# Screening of point defects in crystals that contain fluorine: maximum atomic spin moment and gap between filled and empty levels

For each of 10 point defects in crystals that contain fluorine, the maximum atomic spin moment and gap between filled and empty levels given in the table were obtained from PBEsol calculations carried out with SIESTA. Structural relaxation was carried out beforehand with a different method, PBE.

| crystal | crystal structure | defect | max. spin moment of an atom (μB) | gap between filled and empty levels (eV) |
|---|---|---|---|---|
| Y2P3H6F3 | P321 | H vacancy, cell of 41 atoms | 0.6 | 0.677 |
| CdPtF6 | R-3 | Ga-doped, cell of 32 atoms | 0.7 | 0.528 |
| SnF2 | P4_12_12 | In-doped, cell of 24 atoms | 0.5 | 0.389 |
| KNiF3 | cubic perovskite | Au-doped, cell of 30 atoms | 1.5 | 0.042 |
| KBe2BO3F2 | R32 | Be vacancy, cell of 35 atoms | 0.4 | 0.024 |
| AgHF2 | R-3m | F interstitial, cell of 53 atoms | 0.1 | 0.000 |
| LiBiF6 | R-3 | Sn-doped, cell of 32 atoms | 0.1 | 0.000 |
| CsLaNF | R3m | C-doped, cell of 28 atoms | 0.6 | 0.000 |
| CsRbGeF6 | F-43m | Cs vacancy, cell of 35 atoms | 0.0 | 0.000 |
| LiF | rock salt | Li vacancy, cell of 53 atoms | 0.1 | 0.000 |

The data suggest a general tendency: where the maximum atomic spin moment is larger, the gap between filled and empty levels is usually larger too. Au-doped KNiF3 and the H vacancy in Y2P3H6F3 go against this tendency. Au-doped KNiF3 has the larger maximum atomic spin moment of the two (1.5 μB against 0.6 μB). Yet its gap between filled and empty levels is smaller: 0.042 eV against 0.677 eV.